Elemental crystals: longitudinal speed of sound, entropy at 298 K and linear thermal expansion coefficient at 300 K

For 13 elemental crystals, the longitudinal speed of sound, entropy at 298 K and linear thermal expansion coefficient at 300 K below were computed with LDA using VASP 6.6.1.

```
crystal  structure  longitudinal speed of sound (km/s)  entropy at 298 K (J/(K·mol of atoms))  linear thermal expansion at 300 K (×10⁻⁶/K)
Ru             hcp                                7.20                                   27.2                                          5.5
Mn             fcc                                7.65                                   29.3                                          8.7
Rh             fcc                                6.61                                   30.3                                          7.3
Cu             fcc                                5.29                                   30.7                                         13.2
W              bcc                                5.28                                   33.2                                          4.2
Tc             fcc                                6.80                                   34.6                                          7.8
Pd             fcc                                4.93                                   35.0                                          9.6
Ag             fcc                                4.12                                   40.1                                         15.0
Y              fcc                                4.04                                   44.4                                          9.4
Y              hcp                                3.98                                   44.5                                          6.4
Au             fcc                                3.41                                   47.1                                         13.5
Pb             fcc                                2.46                                   61.7                                         22.0
Pb             hcp                                2.46                                   62.4                                         24.6
```

Where the longitudinal speed of sound is higher, the entropy at 298 K tends to be lower. Tc goes against this: its longitudinal speed of sound is higher than that of Cu (6.80 km/s against 5.29 km/s), yet its entropy at 298 K is higher (34.6 J/(K·mol of atoms) against 30.7 J/(K·mol of atoms)).